### Films that contain phosphorus: minimum direct gap and ionisation energy

For 16 films that contain phosphorus we now have minimum direct gap and ionisation energy, calculated at the PBE level in Quantum ESPRESSO. They are all in the table.

```json
[
  {"crystal": "Al3B3PN5(11-20)", "crystal structure": "–", "film": "9 Å, P at the surface", "minimum direct gap (eV)": 1.9, "ionisation energy (eV)": 5.3},
  {"crystal": "Al3GaAs3P(11-20)", "crystal structure": "R3m", "film": "4.0 Å", "minimum direct gap (eV)": 2.0, "ionisation energy (eV)": 5.6},
  {"crystal": "GaP(110)", "crystal structure": "–", "film": "12 Å, P at the surface", "minimum direct gap (eV)": 1.8, "ionisation energy (eV)": 5.3},
  {"crystal": "In5AsP4(11-20)", "crystal structure": "R3m", "film": "4.2 Å", "minimum direct gap (eV)": 1.8, "ionisation energy (eV)": 5.3},
  {"crystal": "GaInSbP(11-20)", "crystal structure": "P3m1", "film": "4.3 Å", "minimum direct gap (eV)": 1.5, "ionisation energy (eV)": 5.2},
  {"crystal": "Al3AsP2(010)", "crystal structure": "Imm2", "film": "11.8 Å", "minimum direct gap (eV)": 1.7, "ionisation energy (eV)": 5.5},
  {"crystal": "AgPS3(110)", "crystal structure": "C2/m", "film": "17.0 Å", "minimum direct gap (eV)": 1.6, "ionisation energy (eV)": 5.7},
  {"crystal": "ZnSnAsP(11-20)", "crystal structure": "R3m", "film": "8.3 Å", "minimum direct gap (eV)": 0.4, "ionisation energy (eV)": 4.9},
  {"crystal": "InP(110)", "crystal structure": "zinc blende", "film": "4.2 Å", "minimum direct gap (eV)": 1.8, "ionisation energy (eV)": 5.4},
  {"crystal": "InBP2(11-20)", "crystal structure": "–", "film": "7 Å, P at the surface", "minimum direct gap (eV)": 1.0, "ionisation energy (eV)": 4.8},
  {"crystal": "AlIn4P5(11-20)", "crystal structure": "R3m", "film": "6.2 Å", "minimum direct gap (eV)": 0.9, "ionisation energy (eV)": 5.3},
  {"crystal": "BaCuP(11-20)", "crystal structure": "P6_3/mmc", "film": "8.5 Å", "minimum direct gap (eV)": 0.5, "ionisation energy (eV)": 2.9},
  {"crystal": "Ga5As4P(11-20)", "crystal structure": "R3m", "film": "8.1 Å", "minimum direct gap (eV)": 1.3, "ionisation energy (eV)": 5.0},
  {"crystal": "Ga2AsP(110)", "crystal structure": "Pmc2_1", "film": "10.3 Å", "minimum direct gap (eV)": 1.3, "ionisation energy (eV)": 5.1},
  {"crystal": "AlIn4As3P2(11-20)", "crystal structure": "R3m", "film": "6.4 Å", "minimum direct gap (eV)": 0.8, "ionisation energy (eV)": 5.1},
  {"crystal": "GaAlP2(11-20)", "crystal structure": "R3m", "film": "7.8 Å", "minimum direct gap (eV)": 1.7, "ionisation energy (eV)": 5.6}
]
```

The minimum direct gap of Al3GaAs3P(11-20) is largest in the table at 2.0 eV, while that of ZnSnAsP(11-20) is smallest at 0.4 eV. On the whole, crystals with a larger minimum direct gap also have a higher ionisation energy, though not every pair follows this. Not every pair follows it. For Al3B3PN5(11-20) the minimum direct gap is 1.9 eV and for AgPS3(110) it is 1.6 eV, but the ionisation energy of Al3B3PN5(11-20) (5.3 eV) is lower than that of AgPS3(110) (5.7 eV).